## Computed mean nearest-neighbour distance and density of selected crystals that contain scandium

The following mean nearest-neighbour distance and density of 13 crystals that contain scandium come from calculations I ran in UPET with PET-OMAD-S. Unlike the other columns, the mean atomic mass is fixed by the formula.

| crystal | mean atomic mass (u) | mean nearest-neighbour distance (Å) | density (g/cm³) |
|---|---|---|---|
| ScTaInAs (Pmmn) | 103.9 | 2.611 | 8.51 |
| Sc3Rh2Ru (P-3m1) | 73.6 | 2.741 | 7.64 |
| YSc2In3N6 (I4mm) | 50.6 | 2.259 | 6.76 |
| ScNbGe2Te8 (Cm) | 108.7 | 2.735 | 6.55 |
| Y2ScInN4 (P4mm) | 49.2 | 2.272 | 6.21 |
| YSc2GaN4 (Pmmm) | 38.1 | 2.199 | 5.47 |
| ScVNO (R3m) | 31.5 | 2.088 | 5.40 |
| Sc4Te2Se (R-3m) | 73.4 | 2.802 | 5.20 |
| Sc2InC (P6_3/mmc) | 54.2 | 2.504 | 4.98 |
| Sc2TiN3 (Immm) | 30.0 | 2.156 | 4.79 |
| YSc3Al2N6 (P-3m1) | 30.1 | 2.180 | 4.68 |
| ScGaBN3 (P3m1) | 27.9 | 1.777 | 4.43 |
| ScTi (Pmma) | 46.4 | 2.886 | 3.89 |

The density is highest for ScTaInAs and lowest for ScTi. I see a general tendency for mean atomic mass and density to increase together. Sc4Te2Se goes against this. Its mean atomic mass is higher than that of Y2ScInN4 (73.4 u against 49.2 u), yet its density is lower (5.20 g/cm³ against 6.21 g/cm³). The volume per atom of Sc4Te2Se is 23.4 Å³, compared with 13.2 Å³ for Y2ScInN4. Since density is mass per volume, this extra room more than makes up for the heavier atoms of Sc4Te2Se, and Sc4Te2Se ends up the less dense of the two.